# Crystals of space group P3m1 compared by elastic constant C12, maximum zone-centre phonon frequency without LO shift and Debye temperature

Below are 11 crystals of space group P3m1 with their elastic constant C12, maximum zone-centre phonon frequency without LO shift and Debye temperature, as calculated using CP2K with PBE+D3.

```
crystal     C12 (GPa)  max. phonon at Γ, no LO shift (cm⁻¹)  elastic Debye temperature (K)
Al3As2P         45.69                                 428.0                         428.81
Hg3TeSeS        38.20                                 235.7                         124.60
Cd2Hg2SeS3      48.29                                 280.9                         166.74
AlIn2AsP2       42.03                                 420.1                         309.55
Al3SbAsP        38.74                                 425.8                         376.07
AlIn3SbAs3      38.37                                 298.2                         235.15
AlTlAsP         41.28                                 364.9                         258.11
LuBiO3         132.25                                 470.3                         222.69
Ag2PbAsI        31.11                                 185.3                         105.67
SiPb3           20.18                                 246.4                         119.01
Cd3TeSeS        39.69                                 262.5                         164.76
```

Elastic constant C12 and maximum zone-centre phonon frequency without LO shift tend to rise together here, with some exceptions. Against the tendency, Cd2Hg2SeS3 shows a higher elastic constant C12 than Al3SbAsP (48.29 GPa vs. 38.74 GPa), while its maximum zone-centre phonon frequency without LO shift is lower (280.9 cm⁻¹ vs. 425.8 cm⁻¹). At the top of the elastic constant C12 range sits LuBiO3 with 132.25 GPa. At the bottom is SiPb3 with 20.18 GPa.